Listed below are 6 crystals of space group P4mm that contain germanium with their lattice parameter c and maximum atomic spin moment. All values were computed with PBEsol using the unnamed plane-wave code.

```
crystal      c (Å)  max. spin moment of an atom (μB)
Zn3FeNi3Ge  7.5591                              2.40
Sc2V2SiGe   7.1281                              0.12
FeNi3Ir3Ge  7.0599                              2.52
FeCo3Ni3Ge  6.9522                              2.50
V2Mn2SiGe   6.4681                              1.72
Ni2Ru2SiGe  6.0825                              0.57
```

No trend linking maximum atomic spin moment to lattice parameter c is evident in the data. For the 3 members that contain silicon, the mean maximum atomic spin moment is 0.80 μB. For all other members it is 2.47 μB.